Calculations with vdW-DF2, performed in SIESTA, provide the band gaps of the 17 crystals that contain phosphorus shown below. The crystal structures were relaxed beforehand with PBE. No calculation is involved in the mean atomic mass, which is obtained from the formula of each crystal.

```
crystal,structure,band gap (eV),mean atomic mass (u)
Zn3P2O8,C2/c,3.44,29.70
LiPS3,C2/m,1.76,26.82
Al5As3P2,R3m,1.66,42.16
Al3BSbAs2P,Amm2,1.19,49.29
Al2GaBP4,Pm,1.05,32.30
SrZnPF,P4/nmm,0.90,50.74
B2PN,R3m,0.86,16.65
AlGaIn2P4,R3m,0.79,56.28
Al3GaSbAs2P,Amm2,0.74,56.66
Ga5As2P3,R3m,0.68,59.14
Al3InSbAs2P,Amm2,0.15,62.29
TaNbP2,P-6m2,0.00,83.95
Ti2PBr,P-6m2,0.00,51.65
Ga4Sb2AsP,P-4m2,0.00,78.54
Sc8P3I3,C2/m,0.00,59.52
AlIn5As4P2,Pm,0.00,80.23
Ga2PN,P3m1,0.00,46.11
```

Crystals with a higher mean atomic mass generally have a smaller band gap. Compared with Ga2PN, Al3GaSbAs2P has a higher mean atomic mass (56.66 u versus 46.11 u) but a larger band gap (0.74 eV versus 0.00 eV), contrary to the general pattern. A further exception is Al5As3P2, whose mean atomic mass of 42.16 u is higher than the 16.65 u of B2PN, yet whose band gap of 1.66 eV is larger than that of B2PN (0.86 eV).